### Crystals of space group R3m: mean nearest-neighbour distances

Listed here are 17 crystals of space group R3m together with their mean nearest-neighbour distances. The values come from SevenNet-l3i5+D3(BJ) calculations run in SevenNet. The mean atomic mass is not a result of the calculations. It follows directly from the formula.

```
crystal       mean atomic mass (u)  mean nearest-neighbour distance (Å)
TeCO                            52                                1.441
Al6GaN7                         24                                1.895
Al2CO                           20                                1.916
LiLaH2F2                        31                                2.107
MgHg4O5                         91                                2.141
Zn3Cd2S5                        58                                2.371
W4SeS7                          87                                2.418
AlInSbP                         74                                2.488
Zn2Cd2TeSe2S                    84                                2.507
ZnHgSe2                        106                                2.535
Mg2AsI                          63                                2.569
HfSeS                           97                                2.590
Cd2AsI                         107                                2.669
InAlSb2                         96                                2.703
GaSbTeSe2                       95                                2.764
ScSbTeSe2                       90                                2.768
Bi2Sb2Te3Se3                   128                                2.982
```

In most cases, a crystal whose mean atomic mass is higher also has a larger mean nearest-neighbour distance. The trend does not hold for MgHg4O5 and Mg2AsI. Although MgHg4O5 has a higher mean atomic mass (91 u versus 63 u), its mean nearest-neighbour distance is smaller, at 2.141 Å compared with 2.569 Å. The largest mean nearest-neighbour distance in the table belongs to Bi2Sb2Te3Se3, at 2.982 Å, and the smallest to TeCO, at 1.441 Å.